### Exercise: comparing longitudinal speed of sound and elastic constant C12 across crystals that contain tellurium

Let us work through a set of 12 crystals that contain tellurium. Their longitudinal speed of sound and elastic constant C12 were calculated with UPET at the PET-OMAD-S level and are listed below. The mean atomic mass needs no calculation of the electronic structure. The formula is enough to give it.

| crystal | mean atomic mass (u) | longitudinal speed of sound (km/s) | C12 (GPa) |
|---|---|---|---|
| PtTe2 (CdI2 type) | 150.09 | 3.047 | 53.6 |
| FeTe2 (Pa-3) | 103.68 | 4.967 | 49.8 |
| Hg4TeSe3 (P-43m) | 145.86 | 2.861 | 42.4 |
| BeTe (zinc blende) | 68.31 | 4.620 | 40.2 |
| Cd2TeSe (R3m) | 107.85 | 3.301 | 34.5 |
| Mg6HgTe7 (R3m) | 88.54 | 3.455 | 34.4 |
| Cd2HgTe2Se (P3m1) | 126.60 | 3.082 | 34.3 |
| GeBiTe2 (R-3m) | 134.20 | 3.127 | 29.5 |
| MgTe (rock salt) | 75.95 | 4.372 | 26.8 |
| Ge4PbTe2Se3 (R3m) | 98.98 | 2.862 | 22.4 |
| Ge4Te3Se (R3m) | 94.04 | 3.472 | 21.2 |
| Ba3Zr2Te3S4 (I4mm) | 92.12 | 3.478 | 10.7 |

Now compare mean atomic mass with longitudinal speed of sound. On the whole, the crystals with a higher mean atomic mass are the ones whose longitudinal speed of sound is lower. An exception appears with FeTe2 and Mg6HgTe7. Although FeTe2 has the higher mean atomic mass (103.68 u against 88.54 u), its longitudinal speed of sound of 4.967 km/s is higher than the 3.455 km/s of Mg6HgTe7.